### Calculated band gaps for crystals of four elements

I ran 15 crystals of four elements through the unnamed plane-wave code at the r2SCAN+D3(BJ)-ATM level. The table gives their band gaps. I didn't relax the structures with the method used here. They had been relaxed with r2SCAN beforehand. The mean atomic mass isn't a calculated result. It follows from the formula.

| crystal | structure | band gap (eV) | mean atomic mass (u) |
|---|---|---|---|
| Mg2SiGeO6 | C2/m | 4.573 | 24.53 |
| Ca3Cu2Cl2O4 | I4/mmm | 0.000 | 34.75 |
| ScIn2Cu3O6 | C2/m | 1.390 | 46.77 |
| Sr2CdWO6 | I4/m | 3.568 | 56.75 |
| Sc2AlInO6 | R3 | 4.533 | 32.77 |
| Mg2SiGeN4 | P2_1 | 4.056 | 25.67 |
| In2SiGeO7 | Cm | 3.187 | 40.21 |
| In4As2PN | P1 | 0.000 | 81.76 |
| Sr2CdWO6 | Imm2 | 3.397 | 56.75 |
| Al2SiGeO7 | Cm | 4.551 | 24.24 |
| TiSi2GeO8 | C2 | 4.961 | 25.39 |
| Ga2SiGeO7 | Cm | 3.573 | 32.01 |
| GaB5Sb3As3 | Cm | 0.000 | 59.48 |
| Ti2SiGeO8 | Immm | 1.622 | 27.04 |
| Sr2CdWO6 | Fm-3m | 3.408 | 56.75 |

Crystals with a larger band gap mostly have a lower mean atomic mass. It's a tendency, not a rule. Sr2CdWO6 (I4/m) and Ca3Cu2Cl2O4 go against this. Sr2CdWO6 (I4/m) has the larger band gap of the two (3.568 eV against 0.000 eV), but its mean atomic mass is higher: 56.75 u against 34.75 u. Another case is Sr2CdWO6 (Fm-3m) against Ti2SiGeO8. With 3.408 eV against 1.622 eV, Sr2CdWO6 (Fm-3m) has the larger band gap. Even so, its mean atomic mass is higher: 56.75 u for Sr2CdWO6 (Fm-3m) and 27.04 u for Ti2SiGeO8.

These calculations do not show whether all of these crystals can be made. Some exist only on paper.